### A table of minimum direct gap and extinction coefficient at 589 nm for crystals that contain magnesium

The table below lists the minimum direct gap and extinction coefficient at 589 nm of 8 crystals that contain magnesium, all calculated with PBEsol in VASP 6.6.1.

| crystal | minimum direct gap (eV) | extinction coefficient at 589 nm |
|---|---|---|
| Mg5CdO6 (P-6m2) | 1.740 | 0.13 |
| MgGe2SeS2 (I4/mmm) | 0.416 | 2.75 |
| Mg2PN3 (Cmc2_1) | 4.329 | 0.00 |
| Mg2InAgS4 (I-42m) | 1.631 | 0.23 |
| MgSiO3 (R-3) | 6.139 | 0.00 |
| Mg5ZnO6 (P-6m2) | 2.831 | 0.00 |
| MgSe (rock salt) | 2.514 | 0.00 |
| MgBe3Ge4P8 (C2) | 0.991 | 0.32 |

In most cases, the crystals with a higher extinction coefficient at 589 nm show a smaller minimum direct gap.